Computed density, density of states near the Fermi level and formation energy for crystals that contain zirconium

The following table contains calculated values of the density, density of states near the Fermi level and formation energy for 10 crystals that contain zirconium. The calculations were performed in VASP 6.6.1 with PBEsol.

```
crystal,density (g/cm³),DOS within 0.2 eV of the Fermi level (states/eV per atom),formation energy (eV/atom)
Zr5Nb (Pmm2),7.092,1.1,0.062
ZrVWC2 (R3m),9.685,0.3,-0.427
ZrTi3Si2Ge2 (Pmm2),5.719,0.5,-0.562
ZrGeSb (P4/nmm),7.683,0.3,-0.681
SrZrPd2P2 (R3m),6.163,0.2,-0.809
Zr6CO (P312),6.621,0.7,-0.978
ZrHf5O2 (C2),12.559,0.3,-1.473
Sr2ZrTiS6 (P4/mmm),3.705,0.2,-1.625
ZrTi2Nb2N5 (R3m),7.154,0.4,-1.641
Zr4NbN5 (Immm),7.603,0.4,-1.817
```

The highest density in the table belongs to ZrHf5O2 (12.559 g/cm³). The lowest belongs to Sr2ZrTiS6 (3.705 g/cm³). Within this set of crystals, the density shows no evident dependence on the density of states near the Fermi level. Averaged over the 3 crystals that contain titanium, the density is 5.526 g/cm³. For the others, the average is 8.201 g/cm³.